# Crystals of space group I-4 and their calculated volume per atom, density and lattice parameter c

The table below contains 7 crystals of space group I-4, together with their volume per atom, density and lattice parameter c as calculated in VASP with PBEsol+U.

```
crystal     volume per atom (Å³)  density (g/cm³)  c (Å)
ZnCu2GeTe4                  26.5            6.064  11.86
Cu2ZnSnSe4                  22.5            5.790  11.26
AlGaCu2Te4                  26.9            5.665  11.94
AlGaCu2Se4                  21.4            5.224  11.03
Al2CuAuS4                   19.2            4.782  10.55
AlGaCu2S4                   18.2            4.015  10.44
Mg2SiGeP4                   21.3            2.662  10.31
```

Among these crystals, the lattice parameter c of AlGaCu2Te4 is the largest, at 11.94 Å. That of Mg2SiGeP4 is the smallest, at 10.31 Å. As a general tendency, the lattice parameter c is larger where the density is higher. An exception is found in ZnCu2GeTe4 and AlGaCu2Te4: although the density of ZnCu2GeTe4 is higher (6.064 g/cm³ against 5.665 g/cm³), its lattice parameter c is smaller than that of AlGaCu2Te4 (11.86 Å against 11.94 Å). For AlGaCu2S4 10.44 Å, AlGaCu2Se4 11.03 Å, AlGaCu2Te4 11.94 Å, where one element is replaced by the next one down its group, the lattice parameter c increases at each step.

Calculations of this kind do not show whether all of these crystals can be made, and some of them exist only on paper.